The table lists the densities of states near the Fermi level of 11 crystals that contain tantalum, calculated with PBEsol in SIESTA. All calculations use structures previously relaxed with r2SCAN. Unlike the other columns, the mean atomic mass follows directly from the formula.

```
crystal,DOS within 0.2 eV of the Fermi level (states/eV per atom),mean atomic mass (u)
Ta2Nb2VN5 (P-6m2),0.104,67
TaNb4P5 (Amm2),0.262,71
ZrTa2C3 (P-3m1),0.288,82
TaGaO2 (R-3m),0.337,71
Zr2TaSiC4 (P3m1),0.394,55
TiTaNbN3 (P3m1),0.438,61
TaRh6W (P4/mmm),0.603,123
TaNi3 (Pmmn),0.630,89
TaPtGe (P4/nmm),0.668,150
TiTaNb2C2 (P3m1),0.723,73
K2TaCl6 (Fm-3m),0.812,52
```

The density of states near the Fermi level does not follow the mean atomic mass in any clear way here. K2TaCl6 has the highest density of states near the Fermi level, 0.812 states/eV per atom, while Ta2Nb2VN5 has the lowest, 0.104 states/eV per atom.